Computed with PBE (GPAW 26.7.0): surface energy and mean nearest-neighbour distance for 19 films that contain sodium.

| crystal | crystal structure | film | surface energy (J/m²) | mean nearest-neighbour distance (Å) |
|---|---|---|---|---|
| NaMo3Se3(0001) | P6_3/m | 9.0 Å | 0.90 | 2.65 |
| Na2LaLuS4(010) | C2/m | 6.1 Å | 0.82 | 2.70 |
| Na2TaNbO6(11-20) | R-3 | 5.5 Å | 0.69 | 1.95 |
| NaBiS2(100) | Fdd2 | 6.1 Å | 0.55 | 2.65 |
| Na2Bi2TeS3(010) | Cm | 6.3 Å | 0.50 | 2.67 |
| NaSn2As2(11-20) | R-3m | 4.1 Å | 0.46 | 2.66 |
| NaBiTe2(11-20) | R-3m | 6.8 Å | 0.44 | 3.13 |
| NaZnSb(100) | P4/nmm | 6.7 Å | 0.37 | 2.84 |
| CsNa2BO3(100) | Pmmn | 5.9 Å | 0.37 | 1.85 |
| K4NaCl5(100) | C2/m | 19.1 Å | 0.33 | 2.99 |
| Na3P(0001) | P6_3/mmc | 4.4 Å | 0.33 | 2.89 |
| NaF(001) | rock salt | 9.4 Å | 0.27 | 2.34 |
| NaMgAs(001) | P4/nmm | 21.6 Å | 0.26 | 2.83 |
| NaAuTe(11-20) | P6_3/mmc | 4.7 Å | 0.22 | 2.76 |
| Na3ICl2(11-20) | P-3m1 | 8.5 Å | 0.21 | 2.79 |
| Na3BrCl2(11-20) | P-6m2 | 4.0 Å | 0.15 | 2.67 |
| NaGaSe2(101) | I4/mcm | 4.9 Å | 0.14 | 2.59 |
| NaCl(001) | rock salt | 5.6 Å | 0.14 | 2.80 |
| NaLiAl2S4(11-20) | P3m1 | 9.6 Å | 0.04 | 2.30 |

NaMo3Se3(0001) has the highest surface energy (0.90 J/m²), NaLiAl2S4(11-20) the lowest (0.04 J/m²). I see no consistent link between the mean nearest-neighbour distance and the surface energy in these data. For the 4 entries that contain chlorine, the surface energy averages 0.21 J/m². The remaining ones average 0.42 J/m².